**The effective electron mass and lattice parameter b of crystals of space group P-1**

This table covers 6 crystals of space group P-1. Their effective electron mass and lattice parameter b were obtained from calculations with PBE in SIESTA.

\begin{tabular}{lrr}
\hline
crystal & electron mass (mₑ) & b (Å) \\
\hline
KMoS2 & 0.6 & 7.008 \\
La4ScIn3O12 & 0.5 & 5.995 \\
La4Sc3InO12 & 2.0 & 5.884 \\
MgGe2O5 & 0.3 & 5.596 \\
Hf2SiSnO8 & 0.4 & 5.584 \\
ZrSiGeSnO8 & 0.3 & 5.464 \\
\hline
\end{tabular}

Crystals with a larger effective electron mass generally have a larger lattice parameter b as well. Take La4Sc3InO12 and KMoS2. The effective electron mass of La4Sc3InO12 is larger, 2.0 mₑ against 0.6 mₑ, but its lattice parameter b, 5.884 Å, is smaller than that of KMoS2, 7.008 Å. The lattice parameter b is largest for KMoS2, with 7.008 Å, and smallest for ZrSiGeSnO8, with 5.464 Å.